## Sheets that contain boron: band gap, ionisation energy, in-plane Young's modulus and electron affinity

The following table gathers calculated band gap, ionisation energy, in-plane Young's modulus and electron affinity for 10 sheets that contain boron. The calculations were performed in VASP at the PBE level.

| crystal | band gap (eV) | ionisation energy (eV) | in-plane Young's modulus (N/m) | electron affinity (eV) |
|---|---|---|---|---|
| BSb | 0.323 | 4.51 | 87.05 | 4.2 |
| BAs | 0.754 | 4.91 | 116.25 | 4.2 |
| Al3BN4 | 2.946 | 5.35 | 135.66 | 2.4 |
| BP | 0.907 | 5.13 | 135.77 | 4.2 |
| Al2BN3 | 3.228 | 5.31 | 148.59 | 2.1 |
| B4P3N | 1.519 | 5.27 | 152.26 | 3.7 |
| B2PN | 1.731 | 4.90 | 175.55 | 3.2 |
| AlB3N4 | 4.074 | 5.58 | 182.32 | 1.5 |
| AlB2N3 | 3.805 | 5.43 | 185.51 | 1.6 |
| B4PN3 | 2.824 | 5.25 | 209.58 | 2.4 |

On the whole, crystals with a larger electron affinity have a lower in-plane Young's modulus, though the tendency is not without exceptions. The tendency does not hold for B4P3N and Al3BN4. Although the electron affinity of B4P3N is larger (3.7 eV as against 2.4 eV), its in-plane Young's modulus of 152.26 N/m is higher than the 135.66 N/m of Al3BN4. Likewise, B2PN has a larger electron affinity than Al2BN3 (3.2 eV and 2.1 eV respectively), but the in-plane Young's modulus of B2PN, at 175.55 N/m, is higher than that of Al2BN3, at 148.59 N/m. No crystal in the table exceeds B4PN3 in in-plane Young's modulus (209.58 N/m), and none falls below BSb (87.05 N/m). The 7 crystals that contain nitrogen have a mean in-plane Young's modulus of 169.92 N/m, the remainder one of 113.02 N/m.